**Calculated maximum gap near the Fermi level and maximum atomic spin moment of point defects in crystals that contain lead**

The values below are calculated with r2SCAN in VASP 6.6.1 and cover the maximum gap near the Fermi level and maximum atomic spin moment of 10 point defects in crystals that contain lead.

```
crystal    crystal structure                             defect  max. gap near the Fermi level (eV)  max. spin moment of an atom (μB)
PbTe               rock salt         Nb-doped, cell of 32 atoms                                0.60                              2.08
HfTiPb2O6               I4mm         Sb-doped, cell of 40 atoms                                2.73                              0.54
BaHf2PbO6               Pmm2                            8.33% N                                2.08                              0.52
PbClF                 P4/nmm         Se-doped, cell of 24 atoms                                2.34                              0.50
Ti2SnPbO6               P4mm                            8.33% F                                1.17                              0.49
Pb2SO5                  C2/m                           12.5% In                                1.31                              0.44
PbF2                fluorite         Sb-doped, cell of 24 atoms                                2.34                              0.35
PbO                        –                      25% Al, sheet                                2.25                              0.14
PbPTe3                     –  Se-doped, sheet, cell of 30 atoms                                0.45                              0.13
SnPb3O6                  R-3                           16.7% In                                1.18                              0.11
```

No consistent trend links the maximum atomic spin moment to the maximum gap near the Fermi level among the crystals listed.